Computed mean nearest-neighbour distance, Young's modulus and bulk modulus for crystals that contain tin

Below are 10 crystals that contain tin with their mean nearest-neighbour distance, Young's modulus and bulk modulus, each calculated with PET-MAD-S 1.6 using UPET.

| crystal | structure | mean nearest-neighbour distance (Å) | Young's modulus (GPa) | bulk modulus (GPa) |
|---|---|---|---|---|
| SnC | zinc blende | 2.187 | 210.52 | 133.93 |
| Si2Ge3Sn | Cmc2_1 | 2.440 | 107.66 | 67.75 |
| Si2Ge3Sn2C | Cm | 2.273 | 97.54 | 72.79 |
| Si2Sn | Imma | 2.455 | 95.40 | 67.73 |
| Zn3Sn2PbAs2P4 | I2_12_12_1 | 2.438 | 88.69 | 63.23 |
| CaLaSn | P6_3/mmc | 3.288 | 70.71 | 45.38 |
| SnPb3F8 | Pm-3m | 2.534 | 64.17 | 75.03 |
| GeSn3Te4 | Pm-3m | 3.148 | 54.89 | 38.90 |
| LaSnPb2 | P4/mmm | 3.413 | 39.59 | 41.50 |
| Cs4Sn3PbI12 | Im-3m | 3.377 | 19.81 | 15.36 |

Crystals with a larger mean nearest-neighbour distance mostly have a lower Young's modulus, though the trend is not strict. Compare Si2Ge3Sn and Si2Ge3Sn2C. The mean nearest-neighbour distance is larger for Si2Ge3Sn (2.440 Å against 2.273 Å), but the Young's modulus of Si2Ge3Sn is higher (107.66 GPa against 97.54 GPa), contrary to the trend.